The table lists the defect formation energy and outward shift of the neighbours of 15 point defects in crystals that contain platinum, as calculated with r2SCAN+D3(BJ) in VASP 6.6.1.

| crystal | crystal structure | defect | defect formation energy (eV) | mean outward shift of neighbours (Å) |
|---|---|---|---|---|
| Pt3TeSe5 | P3m1 | Se-on-Te antisite, cell of 36 atoms | −0.17 | −0.05 |
| PtSeS | P3m1 | S-on-Se antisite (site 2 of 4), cell of 36 atoms | −0.15 | −0.05 |
| PtSnSe2S2 | P2/m | Pt-on-Se antisite, cell of 24 atoms | 1.56 | −0.11 |
| HfPtSnSe6 | P3m1 | Sn-on-Se antisite (site 5 of 6), cell of 36 atoms | 1.72 | 0.01 |
| Pt5Te2Se8 | P-3m1 | Se-on-Pt antisite (site 2 of 3), cell of 45 atoms | 1.86 | 0.14 |
| ZrPtTeSe3 | P3m1 | Se-on-Pt antisite, cell of 24 atoms | 1.89 | 0.15 |
| PtSn3S8 | C2/m | S vacancy (site 3 of 4), cell of 23 atoms | 1.97 | −0.09 |
| PtS2 | CdI2 type | Pt vacancy, cell of 26 atoms | 2.34 | 0.23 |
| PtPBr | P3m1 | P vacancy, cell of 26 atoms | 2.36 | 0.12 |
| Pt5TeSe8S | P3m1 | Pt vacancy (site 5 of 5), cell of 44 atoms | 2.64 | 0.01 |
| PtSe2 | CdI2 type | Se-on-Pt antisite, cell of 27 atoms | 2.72 | 0.13 |
| Pt2TeSe2S | P3m1 | Pt vacancy (next to 3 S and 3 Te), cell of 23 atoms | 3.01 | 0.11 |
| HfPtSe2S2 | Pm | Pt-on-Hf antisite, cell of 24 atoms | 3.62 | −0.13 |
| PtSnSe3S | P3m1 | Sn vacancy, cell of 23 atoms | 4.68 | −0.01 |
| Pt2SnSe3S3 | P3m1 | Pt vacancy (next to 6 S), cell of 35 atoms | 5.04 | 0.13 |

Among the crystals listed, the Pt vacancy in PtS2 has the largest outward shift of the neighbours, at 0.23 Å, and the Pt-on-Hf antisite in HfPtSe2S2 the smallest, at −0.13 Å. The defect formation energy shows no clear dependence on the outward shift of the neighbours among these crystals. Neutral defects are assumed throughout, and their energies are referred to the pure elements, with which atoms are exchanged.